## Table of computed work function and density of states near the Fermi level for films with (110) faces

Calculations with PBE+D3 in GPAW 26.7.0 provided the work function and density of states near the Fermi level of the 10 films with (110) faces collected in the following table. The crystal structures used in these calculations had previously been relaxed with PBEsol.

| crystal | crystal structure | film | work function (eV) | DOS within 0.2 eV of the Fermi level (states/eV per atom) |
|---|---|---|---|---|
| MgAu(110) | CsCl type | 9.2 Å | 4.04 | 0.3 |
| SrZn2Ag(110) | P4/mmm | 12.1 Å | 2.94 | 0.5 |
| Li2AuSn(110) | F-43m | 6.8 Å | 3.81 | 0.4 |
| LiInCuAu(110) | F-43m | 8.8 Å | 3.73 | 0.4 |
| Li3Cd(110) | Fm-3m | 7.0 Å | 3.26 | 0.6 |
| Al2CuAg(110) | P4mm | 7.9 Å | 4.32 | 0.4 |
| ZnCu(110) | CsCl type | 6.2 Å | 4.61 | 0.4 |
| MgCdAu2(110) | – | 9 Å, Cd at the surface | 4.41 | 0.3 |
| CuSn4(110) | Ccce | 11.1 Å | 4.03 | 0.5 |
| LiPb(110) | CsCl type | 9.9 Å | 3.55 | 0.5 |

As a rule, though with some deviations, the crystals whose density of states near the Fermi level is higher are those whose work function is smaller. A counterexample is provided by ZnCu(110) and MgAu(110). With a density of states near the Fermi level of 0.4 states/eV per atom, ZnCu(110) exceeds the 0.3 states/eV per atom of MgAu(110) in this respect, yet its work function is larger: 4.61 eV, as opposed to 4.04 eV for MgAu(110). In the comparison of CuSn4(110) with LiInCuAu(110), the expected relation is again not observed: CuSn4(110) shows the higher density of states near the Fermi level (0.5 states/eV per atom versus 0.4 states/eV per atom), and yet its work function of 4.03 eV is larger than the value of 3.73 eV for LiInCuAu(110). The work function ranges from 2.94 eV for SrZn2Ag(110) to 4.61 eV for ZnCu(110).